The gap between filled and empty levels and defect formation energy of 8 point defects in crystals that contain lead were calculated with GPAW at the r2SCAN level and are collected in the table.

| crystal | crystal structure | defect | gap between filled and empty levels (eV) | defect formation energy (eV) |
|---|---|---|---|---|
| SnPb4TeSe4 | R3m | Sn interstitial, cell of 31 atoms | 0.00 | 2.65 |
| Pb2TeSe | Cm | Te-on-Pb antisite (site 5 of 6), cell of 24 atoms | 0.00 | 2.09 |
| Ge2PbTe2Se | P3m1 | Se-on-Te antisite (6-fold site), cell of 24 atoms | 0.79 | −0.16 |
| HgPb3Te3Se | Amm2 | Pb-on-Se antisite, cell of 32 atoms | 0.00 | 2.10 |
| Pb2TeS | R-3m | S-on-Te antisite, cell of 28 atoms | 0.93 | −0.23 |
| Pb4Se3S | P4/mmm | Se interstitial, cell of 33 atoms | 0.52 | 1.43 |
| Pb3TeSe2 | P2/m | Te vacancy, cell of 23 atoms | 0.09 | 2.12 |
| PbF2 | Pnma | F vacancy (3-fold site), cell of 23 atoms | 0.56 | 1.46 |

In most cases a crystal with a larger gap between filled and empty levels has a lower defect formation energy. Not every pair fits. The Te vacancy in Pb3TeSe2 has a gap between filled and empty levels of 0.09 eV and the Te-on-Pb antisite in Pb2TeSe one of 0.00 eV, yet the defect formation energy of the Te vacancy in Pb3TeSe2 (2.12 eV) is higher than that of the Te-on-Pb antisite in Pb2TeSe (2.09 eV). Of these crystals, the Sn interstitial in SnPb4TeSe4 has the highest defect formation energy, at 2.65 eV, whilst the S-on-Te antisite in Pb2TeS has the lowest defect formation energy, at −0.23 eV. Only neutral defects are considered, and atoms are exchanged with the pure elements.